### Table of product of resistivity and mean free path and minimum optical phonon frequency for crystals of space group P4mm

The table below lists the product of resistivity and mean free path and minimum optical phonon frequency of 11 crystals of space group P4mm, calculated with PBE in VASP 6.6.1.

| crystal | resistivity × mean free path (×10⁻¹⁶ Ω m²) | min. optical phonon at Γ (cm⁻¹) |
|---|---|---|
| AlAgPtIr | 9.11 | 71 |
| TiPtRuW | 11.15 | 97 |
| FeCo2Pd | 7.81 | 108 |
| TiTaCoRu | 12.60 | 127 |
| TaAlCoCu | 11.61 | 130 |
| AlNiCuW | 10.47 | 132 |
| AlCoCuPt | 10.98 | 137 |
| TiAlCoCu | 11.42 | 141 |
| TiNiRuW | 9.61 | 142 |
| NbAlNiCu | 6.88 | 147 |
| TiAlCoNi | 11.35 | 165 |

When product of resistivity and mean free path is compared with minimum optical phonon frequency, no clear pattern is found for these crystals. Of all entries, TiAlCoNi has the highest minimum optical phonon frequency, at 165 cm⁻¹, while AlAgPtIr has the lowest minimum optical phonon frequency, at 71 cm⁻¹.